# Worked example on crystals of space group P-4m2: bulk modulus, elastic constant C13 and formation energy

The table below listed the bulk modulus, elastic constant C13 and formation energy of 19 crystals of space group P-4m2, all calculated with PBEsol in VASP 6.6.1.

```
crystal      bulk modulus (GPa)  C13 (GPa)  formation energy (eV/atom)
In4Sb3N                      54       44.2                        0.15
AlTlSb2                      44       34.1                        0.05
NbSi3C4                     210      152.8                        0.01
In2BiAs                      44       35.4                       -0.03
In4Sb3P                      47       36.9                       -0.08
GaInSb2                      47       35.5                       -0.08
In4Sb3As                     46       35.9                       -0.09
In3AuP2Te2                   57       48.7                       -0.16
Al3InSb2As2                  58       44.4                       -0.19
In4AsP3                      64       50.4                       -0.20
In3CuP2Te2                   58       46.8                       -0.20
NaZnCuTe2                    45       32.7                       -0.24
AlB3P4                      140       77.8                       -0.30
Ga4AsP3                      81       57.8                       -0.37
InAlN2                      166      136.4                       -0.70
MgHgS2                       59       51.9                       -0.79
Ti2Pt2SiGe                  174      143.6                       -0.94
Al2CO                       156      123.6                       -1.27
ScAlN2                      169      144.1                       -1.51
```

In this set, the elastic constant C13 ranged from 32.7 GPa for NaZnCuTe2 to 152.8 GPa for NbSi3C4. The table showed a tendency for the bulk modulus to be higher in crystals whose elastic constant C13 was higher. One exception was In2BiAs. Its elastic constant C13 of 35.4 GPa was higher than the 32.7 GPa of NaZnCuTe2, but its bulk modulus of 44 GPa was lower than the 45 GPa of NaZnCuTe2.